Lattice parameter b, density and lattice parameter c across crystals of space group Ama2

Here we have 10 crystals of space group Ama2, and for each one the table lists the lattice parameter b, density and lattice parameter c, which we calculated with HSE06 in VASP.

```json
[
  {"crystal": "Mg2AlAgS4", "b (Å)": 7.873, "density (g/cm³)": 2.934, "c (Å)": 11.3383},
  {"crystal": "ZnBeGeSnP4", "b (Å)": 7.651, "density (g/cm³)": 4.054, "c (Å)": 10.9216},
  {"crystal": "ZnCu2GeS4", "b (Å)": 7.559, "density (g/cm³)": 4.330, "c (Å)": 10.5409},
  {"crystal": "Zn2GaAgS4", "b (Å)": 7.751, "density (g/cm³)": 4.338, "c (Å)": 11.2182},
  {"crystal": "MgGa2SiAs4", "b (Å)": 8.030, "density (g/cm³)": 4.397, "c (Å)": 11.5542},
  {"crystal": "AlCuTe2", "b (Å)": 8.563, "density (g/cm³)": 5.183, "c (Å)": 12.0565},
  {"crystal": "MgAg2SnTe4", "b (Å)": 9.177, "density (g/cm³)": 5.349, "c (Å)": 12.7574},
  {"crystal": "Zn2AlCuTe4", "b (Å)": 8.606, "density (g/cm³)": 5.364, "c (Å)": 12.2276},
  {"crystal": "CdCu2SiTe4", "b (Å)": 8.665, "density (g/cm³)": 5.679, "c (Å)": 12.1739},
  {"crystal": "Cu2HgSnTe4", "b (Å)": 8.828, "density (g/cm³)": 6.540, "c (Å)": 12.4674}
]
```

- For lattice parameter c, the two ends are MgAg2SnTe4 at 12.7574 Å and ZnCu2GeS4 at 10.5409 Å.
- If you sort by lattice parameter c, you'll see that the lattice parameter b mostly goes up along with it, so a larger lattice parameter c tends to come with a larger lattice parameter b.
- Against the trend, Zn2AlCuTe4 has a larger lattice parameter c than CdCu2SiTe4, 12.2276 Å against 12.1739 Å, and a lattice parameter b that is smaller, 8.606 Å against 8.665 Å.
- Averaged over the 5 crystals that contain tellurium, the lattice parameter c is 12.3366 Å, while the others come to 11.1146 Å.